**A comparison of net spin moment per atom, density of states near the Fermi level and degree of spin polarisation near the Fermi level across crystals that contain iron**

Calculations with PBE+U, performed in GPAW 26.7.0, provide the net spin moment per atom, density of states near the Fermi level and degree of spin polarisation near the Fermi level of the 13 crystals that contain iron gathered in the following table. The geometries were taken from an earlier relaxation with PBEsol.

| crystal | structure | net moment per atom (μB) | DOS within 0.2 eV of the Fermi level (states/eV per atom) | degree of spin polarisation (%) |
|---|---|---|---|---|
| Sr2FeCuO6 | Fm-3m | 0.400 | 0.48 | 32 |
| CdFePb2O4 | Pmmm | 0.487 | 0.09 | 32 |
| NbFePb2O6 | P4/mmm | 0.497 | 0.03 | 53 |
| SrFeCO2 | P4/mmm | 0.401 | 0.20 | 34 |
| FeO | P4_2/mmc | 1.992 | 0.09 | 48 |
| Ba2NbFeO6 | P4/mmm | 0.495 | 0.04 | 46 |
| Ba2TaFeO6 | P4/mmm | 0.498 | 0.03 | 47 |
| Sr2VFeO6 | P4/mmm | 0.500 | 0.12 | 100 |
| BaFeO3 | P6_3/mmc | 0.766 | 0.75 | 80 |
| LaTi2FeO6 | I-42m | 0.377 | 0.38 | 11 |
| Sr2FeCoO6 | P4/mmm | 0.603 | 0.41 | 46 |
| FeNi2O3 | P-3m1 | 1.333 | 0.20 | 99 |
| FeO | rock salt | 2.003 | 0.53 | 98 |

At one end of the range stands FeO (rock salt), with a net spin moment per atom of 2.003 μB, and at the other LaTi2FeO6, with 0.377 μB. A higher degree of spin polarisation near the Fermi level generally goes along with a larger net spin moment per atom in this set. Not every pair follows this pattern. Although Sr2VFeO6 has a higher degree of spin polarisation near the Fermi level than FeO (P4_2/mmc), 100 % versus 48 %, its net spin moment per atom of 0.500 μB is smaller than that of FeO (P4_2/mmc), which is 1.992 μB. Another exception is found in NbFePb2O6 and Sr2FeCoO6. Here NbFePb2O6 has the higher degree of spin polarisation near the Fermi level, 53 % against 46 % for Sr2FeCoO6, while its net spin moment per atom of 0.497 μB is smaller than that of Sr2FeCoO6, which is 0.603 μB. Although the degree of spin polarisation near the Fermi level of Sr2VFeO6 (100 %) is close to that of FeNi2O3 (99 %), the net spin moment per atom is quite different: 0.500 μB for Sr2VFeO6 against 1.333 μB for FeNi2O3.